## Computed effective electron mass, effective hole mass and band gap of crystals of three elements

Here are effective electron mass, effective hole mass and band gap for 13 crystals of three elements. The calculations used PW91 and were carried out in PySCF. The crystal structures were relaxed with PBE before these calculations. The mean atomic mass is derived from the formula, not from the calculations.

| crystal | structure | electron mass (mₑ) | mean atomic mass (u) | hole mass (mₑ) | band gap (eV) |
|---|---|---|---|---|---|
| TlPbI3 | cubic perovskite | 0.157 | 158.46 | 0.1 | 1.292 |
| Pb5Te4S | I4/mmm | 0.183 | 157.85 | 0.1 | 0.490 |
| CaPbTe2 | P4/mmm | 0.133 | 125.62 | 0.1 | 1.061 |
| Cs4Te5Se | Cm | 0.442 | 124.86 | 1.9 | 0.433 |
| Cs2TeSe2 | Cmc2_1 | 0.543 | 110.27 | 1.5 | 0.745 |
| Cs4TeSe5 | Cm | 0.547 | 105.41 | 2.2 | 0.719 |
| CaPbS2 | P4/mmm | 0.153 | 77.85 | 0.1 | 0.753 |
| Al2SbAs | Pmc2_1 | 0.136 | 62.66 | 0.2 | 0.898 |
| Si3SnS8 | C2 | 0.612 | 38.29 | 1.7 | 2.223 |
| ZrGeO4 | Cmmm | 0.345 | 37.98 | 1.8 | 1.191 |
| Si4SnC5 | P3m1 | 0.332 | 29.11 | 0.6 | 1.048 |
| B4P3N | P-43m | 0.466 | 18.77 | 0.3 | 0.690 |
| B4PN3 | P-43m | 0.386 | 14.53 | 0.4 | 1.768 |

The effective electron mass ranges from 0.133 mₑ for CaPbTe2 to 0.612 mₑ for Si3SnS8. Crystals with a larger effective hole mass mostly have a larger effective electron mass as well. Compare ZrGeO4 with B4P3N. The effective hole mass of ZrGeO4, 1.8 mₑ, is larger than the 0.3 mₑ of B4P3N. The effective electron mass of ZrGeO4, 0.345 mₑ, is smaller than the 0.466 mₑ of B4P3N. This goes against the tendency.